## Computed bulk modulus, longitudinal speed of sound and mean nearest-neighbour distance of crystals that contain indium

For 10 crystals that contain indium, the table gives the bulk modulus, longitudinal speed of sound and mean nearest-neighbour distance. These values come from calculations with LDA, carried out in VASP. The mean atomic mass comes straight from the formula and is not an outcome of the calculations.

```
crystal            bulk modulus (GPa)  longitudinal speed of sound (km/s)  mean nearest-neighbour distance (Å)  mean atomic mass (u)
ScIn3N4 (Pm-3m)                   201                               6.762                               2.2878                  55.7
ScAlInN3 (P3m1)                   227                               8.197                               2.1547                  38.1
ScZnInO4 (R3m)                    169                               6.595                               2.0086                  41.3
YInAg2S4 (I-4)                     67                               4.087                               2.4744                  68.5
InCuO2 (P6_3/mmc)                 147                               5.495                               1.8941                  52.6
Ga3InAs4 (P-43m)                   70                               4.707                               2.4614                  78.0
AlInP2 (P-4m2)                     80                               5.920                               2.4057                  50.9
NaInO (P4/mmm)                     62                               4.683                               2.2403                  51.3
Ga2In2SbP3 (Cmm2)                  69                               4.813                               2.4461                  73.0
In4Sb3P (P-43m)                    51                               3.789                               2.6597                 106.9
```

Of all the crystals listed, ScAlInN3 has the highest longitudinal speed of sound (8.197 km/s) and In4Sb3P the lowest (3.789 km/s). On the whole, crystals with a higher longitudinal speed of sound also have a higher bulk modulus, though the pattern is not without exceptions. The tendency does not always hold. For AlInP2 the longitudinal speed of sound is 5.920 km/s, for InCuO2 it is 5.495 km/s. The bulk modulus of AlInP2 is 80 GPa, which is lower than the 147 GPa of InCuO2.